Here we give the energy above the bulk, band gap and mean nearest-neighbour distance for 10 sheets that contain iodine. These are calculated values, obtained with PBE+D3(BJ) in VASP 6.6.1.

\begin{tabular}{lrrrr}
\hline
crystal & form & energy above the bulk (J/m²) & band gap (eV) & mean nearest-neighbour distance (Å) \\
\hline
WPI & single layer & 1.293 & 0.0 & 2.563 \\
LaIO & 2 layers & 0.325 & 3.3 & 2.750 \\
Zn2PI & 4 layers & 0.334 & 0.9 & 2.405 \\
Li4I2O & 2 layers & 0.414 & 4.5 & 2.185 \\
ZrTiI2N2 & single layer & 0.300 & 0.5 & 2.339 \\
Hg3AsSe4I & 2 layers & 0.414 & 1.2 & 2.579 \\
InAgI4 & 2 layers & 0.251 & 0.6 & 2.939 \\
In2SbI & 2 layers & 0.250 & 0.5 & 2.939 \\
La2TeI2 & 2 layers & 0.260 & 0.0 & 3.194 \\
LaCeTeI2 & single layer & 0.257 & 0.0 & 3.168 \\
\hline
\end{tabular}

- Where the energy above the bulk is higher, the mean nearest-neighbour distance is usually smaller.
- The rule does not hold for every pair. Although Hg3AsSe4I has the higher energy above the bulk (0.414 J/m², compared with 0.300 J/m² for ZrTiI2N2), its mean nearest-neighbour distance of 2.579 Å is larger than the 2.339 Å of ZrTiI2N2.
- The tendency fails for La2TeI2 and In2SbI as well. Although La2TeI2 is the one with the higher energy above the bulk, at 0.260 J/m² versus 0.250 J/m², its mean nearest-neighbour distance of 3.194 Å is larger than the 2.939 Å of In2SbI.